For 18 crystals of space group R-3m, I calculated the volume per atom and density with PBE in the unnamed code. The results are in the table below.

\begin{tabular}{lrr}
\hline
crystal & volume per atom (Å³) & density (g/cm³) \\
\hline
CsAs3 & 54.2 & 2.7 \\
RbP3 & 38.1 & 1.9 \\
Na7N3 & 38.1 & 0.9 \\
LaTaTl3 & 35.9 & 8.6 \\
NaI & 34.5 & 3.6 \\
Si2Br & 25.4 & 3.0 \\
Mg & 23.3 & 1.7 \\
Mg5Se & 22.9 & 2.4 \\
Ge2Sn & 22.3 & 6.5 \\
MgCdSe2 & 22.3 & 5.5 \\
MoSi5 & 20.3 & 3.2 \\
SrO & 17.6 & 4.9 \\
Na3F2 & 17.2 & 2.1 \\
Ti2Si3 & 15.4 & 3.9 \\
Al2Cu3 & 13.0 & 6.2 \\
Si2F & 12.9 & 3.2 \\
Be2C3 & 9.7 & 1.8 \\
AlN & 8.4 & 4.0 \\
\hline
\end{tabular}

The volume per atom ranges from 8.4 Å³ for AlN to 54.2 Å³ for CsAs3. There is no evident connection between the volume per atom and the density among these crystals. For reference, the density follows from the mean atomic mass and the volume per atom: divide the former, in u, by the latter, in Å³, and multiply by 1.6605 to obtain g/cm³.